Crystals that contain indium: effective electron mass and effective hole mass

Calculated effective electron mass and effective hole mass are tabulated for 13 crystals that contain indium. Calculations were done with r2SCAN in GPAW. The crystal structures had been relaxed with a different method, PBE, before these calculations. Mean atomic masses are taken from the formulas, not from the calculations. It is not shown by calculations of this kind that all these crystals can be made. Some have only been described on paper.

```
crystal      structure  electron mass (mₑ)  hole mass (mₑ)  mean atomic mass (u)
GaInB2N4            Pm               0.358             0.7                  32.8
Li2GaInO4        P-3m1               0.324             1.5                  32.8
InBN2             P3m1               0.181             0.4                  38.4
InAlN2              Cm               0.180             0.4                  42.5
Al7InAs3P5          Cm               0.348             0.3                  42.7
Al3Ga2InP6        P31m               0.320             0.3                  43.4
AlGaIn2N4           Pm               0.132             0.4                  47.8
GaInP2            P3m1               0.092             0.2                  61.6
Al3In3As4P2       C222               0.101             0.2                  65.6
GaInBi2O6        P-6m2               0.415             1.4                  69.8
In2AsP              Cm               0.025             0.1                  83.9
In2Cu2Te3S          C2               0.050             0.3                  96.4
CsInI2           P-3m1               0.421             1.3                 125.4
```

At 0.421 mₑ, the effective electron mass of CsInI2 is the largest in the table. The smallest is that of In2AsP, at 0.025 mₑ. Where the effective hole mass is larger, the effective electron mass is usually larger as well.

Compare InBN2 (effective hole mass 0.4 mₑ, effective electron mass 0.181 mₑ) with Al7InAs3P5 (effective hole mass 0.3 mₑ, effective electron mass 0.348 mₑ). InBN2 has the larger effective hole mass, yet the smaller effective electron mass. The tendency is also broken by AlGaIn2N4 and Al3Ga2InP6. The effective hole mass of AlGaIn2N4 is larger than that of Al3Ga2InP6 (0.4 mₑ compared with 0.3 mₑ), yet AlGaIn2N4 shows a smaller effective electron mass (0.132 mₑ compared with 0.320 mₑ).